Maximum gap near the Fermi level, distance to the site's neighbours and change in volume per atom of 11 point defects in crystals that contain scandium, from PBEsol calculations in VASP 6.6.1.

| crystal | crystal structure | defect | max. gap near the Fermi level (eV) | mean distance to neighbours (Å) | change in volume (%) |
|---|---|---|---|---|---|
| ScInO3 | R-3 | 16.7% Cl | 1.92 | 2.8486 | 18.6 |
| Sc2Ni2BiSb | R3m | Co-doped, cell of 24 atoms | 0.21 | 2.6089 | 0.0 |
| ScAlN2 | P3m1 | Si-doped, cell of 36 atoms | 1.05 | 2.4072 | 4.5 |
| Sc2AlN3 | Immm | 6.67% Si, −1.5% biaxial strain in the (001) plane | 0.23 | 2.3681 | 2.7 |
| ScAlInN3 | P3m1 | 8.33% O | 1.75 | 2.2799 | 0.0 |
| Sc4InN5 | Immm | 25% Hf | 0.41 | 2.2250 | 0.1 |
| ScGaInN3 | P3m1 | Zn-doped, cell of 24 atoms | 1.40 | 2.2229 | 0.4 |
| Sc3GaIn2N6 | P3m1 | Ti-doped, cell of 36 atoms | 0.67 | 2.1596 | -0.8 |
| ScInN2 | P4/mmm | Co-doped, cell of 32 atoms | 0.54 | 2.1339 | -2.7 |
| ScAlIn2O6 | R3 | Ti-doped, cell of 40 atoms | 2.72 | 2.0193 | -0.1 |
| ScNbO4 | P2/c | 25% V | 2.42 | 1.9112 | -2.2 |

Mostly, a crystal with a larger distance to the site's neighbours also has a larger change in volume per atom. Against the trend, Co-doped Sc2Ni2BiSb has a larger distance to the site's neighbours than Zn-doped ScGaInN3, 2.6089 Å against 2.2229 Å, while its change in volume per atom of 0.0 % is smaller than the 0.4 % of Zn-doped ScGaInN3. ScInO3 with 16.7% Cl has the largest change in volume per atom (18.6 %), and Co-doped ScInN2 has the smallest change in volume per atom (-2.7 %).